Listed are 10 crystals that contain arsenic with their density and mean nearest-neighbour distance, as calculated by PBEsol in VASP. Mean atomic masses are given for reference and were obtained from the formulae, not from the calculations.

```
crystal            density (g/cm³)  mean atomic mass (u)  mean nearest-neighbour distance (Å)
Ca3Ag3As2P (P3)               5.72                 69.41                                2.765
GaInSbAs (Pmn2_1)             5.61                 95.31                                2.556
Ga2SbAs (C2/m)                5.40                 84.03                                2.503
BaNi2AsP (I4mm)               6.42                 72.12                                2.472
Pd3AsP (Pmm2)                 7.99                 85.03                                2.387
ZnGaAsS (R3m)                 4.77                 60.52                                2.368
MgAs2P2 (P2_1/c)              3.69                 47.22                                2.361
Ga8As2PN5 (Imm2)              5.64                 50.54                                2.063
In6AsPO8 (P23)                5.46                 57.68                                1.998
LiGaAs2O7 (C2)                4.47                 30.77                                1.749
```

At the ends of the range of the mean nearest-neighbour distance stand Ca3Ag3As2P (2.765 Å) and LiGaAs2O7 (1.749 Å). The mean nearest-neighbour distance and the mean atomic mass tend to rise together, with a larger mean nearest-neighbour distance usually accompanied by a higher mean atomic mass. An exception is seen for Ca3Ag3As2P and Pd3AsP: Ca3Ag3As2P has the larger mean nearest-neighbour distance of the two (2.765 Å against 2.387 Å), yet its mean atomic mass is lower (69.41 u against 85.03 u).